## Bulk modulus, entropy at 298 K and heat capacity at 300 K of crystals of space group P-43m

The table lists bulk modulus, entropy at 298 K and heat capacity at 300 K for 9 crystals of space group P-43m. All values were calculated with PBEsol in VASP.

| crystal | bulk modulus (GPa) | entropy at 298 K (J/(K·mol of atoms)) | isobaric heat capacity at 300 K (J/(K·mol of atoms)) |
|---|---|---|---|
| Li4ZnCd3As4 | 54 | 33.4 | 24 |
| Nb4Fe4SbAs3 | 201 | 25.9 | 23 |
| AlIn3Sb4 | 44 | 41.6 | 24 |
| AlB3As4 | 113 | 19.6 | 19 |
| Zn4SeO3 | 114 | 26.7 | 22 |
| ZnHg3Se4 | 54 | 46.5 | 24 |
| ZnHg3S4 | 64 | 40.0 | 23 |
| MgZn3O4 | 139 | 20.7 | 20 |
| CaMg7Ge4 | 50 | 30.7 | 24 |

Sorting by bulk modulus roughly reverses the order by heat capacity at 300 K. The crystals with a higher bulk modulus mostly show a lower heat capacity at 300 K. Compare Nb4Fe4SbAs3 with AlB3As4. The bulk modulus of Nb4Fe4SbAs3 is higher, at 201 GPa against 113 GPa. The heat capacity at 300 K of Nb4Fe4SbAs3 is higher, at 23 J/(K·mol of atoms) against 19 J/(K·mol of atoms). This breaks the trend. At the top of the bulk modulus range is Nb4Fe4SbAs3, with 201 GPa. At the bottom is AlIn3Sb4, with 44 GPa.